Below are the work function and density of states near the Fermi level of 8 films that contain platinum. All values come from calculations with PBE in VASP 6.6.1. These calculations use structures that had already been relaxed with PBEsol.

| crystal | crystal structure | film | work function (eV) | DOS within 0.2 eV of the Fermi level (states/eV per atom) |
|---|---|---|---|---|
| PtIr(010) | Pmmn | 11.6 Å | 5.6 | 1.43 |
| NiPt2(0001) | CdI2 type | 12.9 Å | 5.4 | 1.39 |
| Pt3Ge(010) | C2/m | 11.7 Å | 5.2 | 0.62 |
| FePt(110) | P4/mmm | 7.6 Å | 5.0 | 1.10 |
| PdPtGe2(100) | Pmn2_1 | 3.6 Å | 4.9 | 0.37 |
| PtTe2(10-10) | CdI2 type | 14.0 Å | 4.8 | 0.40 |
| Ti2NiPtSi2(010) | P2_1/m | 5.6 Å | 4.5 | 1.00 |
| Li2GaPt(110) | F-43m | 8.5 Å | 3.8 | 0.38 |

The density of states near the Fermi level mostly follows the work function: crystals with a larger work function generally show a higher density of states near the Fermi level. Not every pair follows the tendency. PdPtGe2(100) has the larger work function (4.9 eV, compared with 4.5 eV for Ti2NiPtSi2(010)), yet its density of states near the Fermi level is lower (0.37 states/eV per atom, compared with 1.00 states/eV per atom). No crystal in the table has a work function above that of PtIr(010), which is 5.6 eV, and none has one below that of Li2GaPt(110), which is 3.8 eV.